The net spin moment per atom and surface energy of films with (010) faces compared

In the table that follows, each of 11 films with (010) faces is listed with its net spin moment per atom and surface energy, as calculated in GPAW 26.7.0 with PBEsol.

| crystal | crystal structure | film | net moment per atom (μB) | surface energy (J/m²) |
|---|---|---|---|---|
| Fe3Co(010) | Immm | 4.0 Å | 2.45 | 2.7 |
| Fe3Ni(010) | Cmmm | 7.8 Å | 2.11 | 2.6 |
| Co4Rh(010) | Immm | 3.5 Å | 1.67 | 2.7 |
| Y2Mn2AlSb(010) | Amm2 | 7.9 Å | 0.82 | 1.2 |
| CoNiCu(010) | Imm2 | 7.0 Å | 0.77 | 2.4 |
| Fe2SiGe(010) | Pmn2_1 | 16.5 Å | 0.76 | 2.3 |
| CoNiRu(010) | Pmm2 | 5.3 Å | 0.52 | 3.0 |
| MgCoF4(010) | Cmmm | 13.2 Å | 0.50 | 0.6 |
| NaCoO2(010) | Pmmn | 6.5 Å | 0.50 | 0.4 |
| FeSb2(010) | Pnnm | 9.7 Å | 0.43 | 1.2 |
| FeTe2(010) | Pnnm | 15.4 Å | 0.21 | 1.1 |

If we order the crystals by net spin moment per atom, the surface energy mostly increases along the list, so a larger net spin moment per atom tends to come with a higher surface energy. A case that runs against it is Fe3Ni(010), whose net spin moment per atom of 2.11 μB exceeds the 0.52 μB of CoNiRu(010), while its surface energy of 2.6 J/m² is lower than the value for CoNiRu(010), 3.0 J/m². The net spin moment per atom is largest for Fe3Co(010), at 2.45 μB, and smallest for FeTe2(010), at 0.21 μB.